The table below lists the band gaps of 10 crystals that contain aluminium, which I calculated with PW91 in Quantum ESPRESSO. Structural relaxation was done separately, with PBE, before the calculations reported here. I derived the mean atomic mass from each formula. It is not an output of the calculations.

```
crystal              mean atomic mass (u)  band gap (eV)
YAlOs3Si (P6_3/mmc)                119.11           0.00
GaAlN2 (Pmn2_1)                     31.18           2.75
ScAlN2 (P4/mmm)                     24.99           0.78
Sc2AlGaIn2N6 (Pm)                   41.69           1.59
YAlRu3Si (P6_3/mmc)                 74.53           0.00
AlGaBN3 (P3m1)                      24.92           3.21
Al4SbAsP2 (R3m)                     45.82           0.41
Al5In2BN8 (P3m1)                    30.46           0.92
Al2SbAs (R3m)                       62.66           0.37
Sc3Al2N5 (R-3m)                     25.89           0.36
```

The mean atomic mass of ScAlN2, 24.99 u, is close to that of AlGaBN3, 24.92 u. Their band gaps are not close: 0.78 eV for ScAlN2 and 3.21 eV for AlGaBN3. Sorting the table by mean atomic mass puts most crystals in roughly the reverse order by band gap, so a higher mean atomic mass usually means a smaller band gap. Not every crystal fits. Compared with ScAlN2, GaAlN2 has a higher mean atomic mass (31.18 u versus 24.99 u) but a larger band gap (2.75 eV versus 0.78 eV). A further counterexample is Sc2AlGaIn2N6 compared with Sc3Al2N5. The mean atomic mass of Sc2AlGaIn2N6 is higher (41.69 u vs. 25.89 u), while its band gap of 1.59 eV is larger than the 0.36 eV I computed for Sc3Al2N5. Mean band gap: 2.52 eV for the 3 crystals that contain gallium, 0.41 eV for the others. These results say nothing about whether each crystal can be made. Some of the listed ones exist only on paper.